A table of crystals of space group Pmmm that contain gold: density of states near the Fermi level and lattice parameter a

Using PBE in VASP, we calculated the density of states near the Fermi level and lattice parameter a of 10 crystals of space group Pmmm that contain gold, and the results are collected in the table below. The mean atomic mass in the table is not a calculated result, but follows directly from each formula.

```
crystal     mean atomic mass (u)  DOS within 0.2 eV of the Fermi level (states/eV per atom)  a (Å)
Fe2CoAu                    91.90                                                      0.747   2.76
Fe2Co3Au3                 109.92                                                      0.845   3.80
Ce4ZnCu2Au                118.74                                                      2.296   4.23
Ce4Cu2AuPd                123.87                                                      2.339   4.12
Ce4Cu2AgAu                124.05                                                      2.375   4.22
Ce4CdCu2Au                124.62                                                      2.205   4.27
Ni2AuIr                   126.64                                                      1.478   2.73
FeNiAuPt                  126.65                                                      0.957   3.72
Ta2CuAu                   155.60                                                      0.775   2.86
Ta2AuPd                   166.32                                                      0.616   2.85
```

As a loose trend, the density of states near the Fermi level is higher in those crystals whose lattice parameter a is larger. The comparison of Ta2CuAu with Ni2AuIr goes against the trend. With 2.86 Å to 2.73 Å, Ta2CuAu has the larger lattice parameter a, but with 0.775 states/eV per atom to 1.478 states/eV per atom, its density of states near the Fermi level is the lower of the two. A further exception comes from Ce4CdCu2Au and Ce4Cu2AuPd. The lattice parameter a of Ce4CdCu2Au is larger, 4.27 Å compared with 4.12 Å, but its density of states near the Fermi level of 2.205 states/eV per atom is lower than the 2.339 states/eV per atom found for Ce4Cu2AuPd. If the table is split in two, the 4 crystals that contain cerium average 2.304 states/eV per atom in density of states near the Fermi level, while the remaining ones average 0.903 states/eV per atom. Of all the crystals here, Ce4Cu2AgAu has the highest density of states near the Fermi level, at 2.375 states/eV per atom, and Ta2AuPd the lowest density of states near the Fermi level, at 0.616 states/eV per atom.